**Maximum shift of a host atom, outward shift of the neighbours and defect formation energy for a set of point defects in crystals that contain yttrium**

The values in the table come from PET-OMat-S calculations in UPET and give the maximum shift of a host atom, outward shift of the neighbours and defect formation energy of 6 point defects in crystals that contain yttrium.

```
crystal,crystal structure,defect,max. shift of a host atom (Å),mean outward shift of neighbours (Å),defect formation energy (eV)
YRu2Si2,I4/mmm,"Y-on-Ru antisite, cell of 25 atoms",0.3,0.27,3.08
Y2Sc5N7,R-3m,"Sc vacancy (site 3 of 3), cell of 41 atoms",0.2,0.18,8.96
YScN2,P3m1,"N vacancy (site 1 of 6), cell of 35 atoms",0.1,0.11,3.12
YB6,Pm-3m,"B vacancy, cell of 27 atoms",0.1,-0.07,2.68
Y3C2I,P-3m1,"Y vacancy (6-fold site), cell of 23 atoms",0.1,0.13,6.92
YNbMo4,F-43m,"Y-on-Nb antisite, cell of 24 atoms",0.1,0.04,0.33
```

Where the outward shift of the neighbours is larger, the maximum shift of a host atom is mostly larger too. The outward shift of the neighbours is largest for the Y-on-Ru antisite in YRu2Si2, at 0.27 Å, and smallest for the B vacancy in YB6, at -0.07 Å. Only neutral defects appear, and the reference for exchanged atoms is the pure elements.